### Table: net spin moments per atom for crystals that contain sodium

For 6 crystals that contain sodium, the net spin moments per atom were computed with PBE in VASP 6.6.1. The table shows them. The mean atomic mass in the table is not a calculated result. It follows from the formula.

| crystal | mean atomic mass (u) | net moment per atom (μB) |
|---|---|---|
| Na3CoO3 (I-43m) | 25 | 0.572 |
| NaFe2O3 (P-3m1) | 30 | 1.500 |
| NaLiNi6Ge4 (Immm) | 56 | 0.000 |
| Na2SrV4 (Ima2) | 48 | 0.000 |
| NaGdInHg (P4/nmm) | 124 | 1.790 |
| Na2V3Cl8 (R-3m) | 37 | 0.692 |

In this table the net spin moment per atom and the mean atomic mass show no clear relation.